The table lists the maximum shift of a host atom, maximum gap near the Fermi level and outward shift of the neighbours of 9 arsenic vacancies, all calculated with PBEsol in the unnamed plane-wave code.

| crystal | crystal structure | defect | max. shift of a host atom (Å) | max. gap near the Fermi level (eV) | mean outward shift of neighbours (Å) |
|---|---|---|---|---|---|
| AlGaIn4As6 | Cm | As vacancy (site 3 of 4), cell of 35 atoms | 0.688 | 0.29 | -0.239 |
| In6As5P | Cm | As vacancy (site 2 of 5), cell of 35 atoms | 0.700 | 0.31 | -0.325 |
| Al5As2P3 | I-4m2 | As vacancy, cell of 49 atoms | 0.412 | 0.55 | -0.317 |
| LuAsO4 | I4_1/amd | As vacancy, cell of 47 atoms | 1.819 | 1.59 | -0.441 |
| RuAs2 | Pnnm | As vacancy, cell of 23 atoms | 0.293 | 0.26 | 0.158 |
| Ga3AlAs4 | Cm | As vacancy (site 4 of 4), +1% biaxial strain in the (001) plane, cell of 31 atoms | 0.574 | 0.49 | -0.236 |
| Al2In2AsP3 | Cm | As vacancy, +0.5% biaxial strain in the (001) plane, cell of 31 atoms | 0.675 | 0.99 | -0.219 |
| In3AsP2 | Imm2 | As vacancy, cell of 29 atoms | 0.536 | 0.47 | -0.292 |
| OsAs2 | Pnnm | As vacancy, cell of 23 atoms | 0.262 | 0.44 | 0.142 |

Of all entries, the As vacancy in LuAsO4 shows the largest maximum shift of a host atom and the As vacancy in OsAs2 the smallest maximum shift of a host atom. Crystals with a larger maximum shift of a host atom mostly have a smaller outward shift of the neighbours. Compare the As vacancy in Al2In2AsP3 with the As vacancy in Al5As2P3: a larger maximum shift of a host atom for the As vacancy in Al2In2AsP3 (0.675 Å against 0.412 Å) comes with a larger outward shift of the neighbours (-0.219 Å against -0.317 Å).